Minimum optical phonon frequency and Fermi velocity of crystals of the Cu3Au type

The data set covers 12 crystals of the Cu3Au type. For each of them it gives the minimum optical phonon frequency and Fermi velocity, calculated with LDA using GPAW.

```
crystal,min. optical phonon at Γ (cm⁻¹),mean Fermi velocity (×10⁵ m/s)
Pd3Pt,143.74,2.92
Al3Rh,137.65,6.50
YSn3,75.77,7.28
TiPd3,146.56,2.15
Au3Pt,98.36,6.86
VZn3,162.93,3.84
AgMo3,158.17,6.42
LuPd3,120.69,3.92
LaSn3,59.10,6.29
YAu3,63.56,6.93
AuRh3,138.72,2.84
MgIn3,63.25,13.06
```

Sorting by Fermi velocity brings out a trend: the minimum optical phonon frequency is mostly lower where the Fermi velocity is higher, even if not in every case. For YSn3 and LaSn3 the tendency is reversed: Fermi velocity 7.28 ×10⁵ m/s against 6.29 ×10⁵ m/s, minimum optical phonon frequency 75.77 cm⁻¹ against 59.10 cm⁻¹, so YSn3 has the higher Fermi velocity but the higher minimum optical phonon frequency. At the top end of the Fermi velocity range stands MgIn3 with 13.06 ×10⁵ m/s. The bottom end is TiPd3 with 2.15 ×10⁵ m/s.